## Point defects in crystals that contain nickel: change in volume per atom, distance to the site's neighbours and substitution energy

The following table gives calculated values of change in volume per atom, distance to the site's neighbours and substitution energy for 9 point defects in crystals that contain nickel. All calculations used PET-OMat-S and were run in UPET 0.3.1.

```
crystal    crystal structure                                                             defect  change in volume (%)  mean distance to neighbours (Å)  substitution energy (eV)
Co2NiS4               spinel                                         Fe-doped, cell of 28 atoms                   0.2                            2.141                      0.36
NiMoSi          half-Heusler                                         Fe-doped, cell of 24 atoms                  −0.4                            2.408                     −1.15
NiCu2               fluorite                                         Al-doped, cell of 24 atoms                   1.3                            2.419                     −0.94
Ni                       fcc                                         Mn-doped, cell of 27 atoms                   0.6                            2.486                     −0.44
FeNi3             Cu3Au type                                         Ga-doped, cell of 32 atoms                   0.9                            2.534                     −0.37
Fe2Ni                 I4/mmm  Mo-doped, −2% biaxial strain in the (001) plane, cell of 27 atoms                   0.8                            2.552                      0.41
Ti2Ni           antifluorite                                         Ag-doped, cell of 24 atoms                   2.8                            2.722                      1.68
Ni3Cu3Sn2               Pmm2                                         Ag-doped, cell of 32 atoms                   1.5                            2.758                      0.45
Al3CoNiPt               C2/m                                         Au-doped, cell of 24 atoms                   1.0                            2.779                      1.50
```

As a rule, though not without exception, a crystal with a higher substitution energy also has a larger distance to the site's neighbours. The trend does not hold for every pair. Fe-doped Co2NiS4 has the higher substitution energy (0.36 eV against −0.94 eV), yet its distance to the site's neighbours is smaller than that of Al-doped NiCu2 (2.141 Å against 2.419 Å). The distance to the site's neighbours ranges from 2.141 Å for Fe-doped Co2NiS4 to 2.779 Å for Au-doped Al3CoNiPt.

All defects are taken as neutral. Their energies are given for exchange of atoms with the pure elements.